Crystals that contain mercury: Fermi velocity and density of states near the Fermi level

This table holds Fermi velocity and density of states near the Fermi level for 9 crystals that contain mercury. The values come from LDA calculations run in FLEUR. All structures used here come from a prior relaxation with PBEsol.

| crystal | structure | mean Fermi velocity (×10⁵ m/s) | DOS within 0.2 eV of the Fermi level (states/eV per atom) |
|---|---|---|---|
| HgTe | I-4m2 | 10.939 | 0.4 |
| HgSe | rock salt | 7.033 | 0.5 |
| HgSnTeSe | Pmm2 | 6.776 | 0.2 |
| Hg2TeSe | R-3m | 6.696 | 0.6 |
| LaHg2 | P6/mmm | 5.489 | 0.7 |
| CdHgTeSe | R3m | 5.429 | 0.5 |
| CaHgBi | half-Heusler | 4.793 | 0.7 |
| HgSiBi2 | P3m1 | 4.602 | 0.5 |
| La3Hg | I4/mmm | 3.738 | 1.3 |

Crystals with a higher density of states near the Fermi level mostly have a lower Fermi velocity. An exception appears with LaHg2 (density of states near the Fermi level 0.7 states/eV per atom, Fermi velocity 5.489 ×10⁵ m/s) and HgSiBi2 (density of states near the Fermi level 0.5 states/eV per atom, Fermi velocity 4.602 ×10⁵ m/s): the crystal with the higher density of states near the Fermi level, LaHg2, has the higher Fermi velocity. The highest density of states near the Fermi level in the table belongs to La3Hg, at 1.3 states/eV per atom. At the other end is HgSnTeSe, with 0.2 states/eV per atom.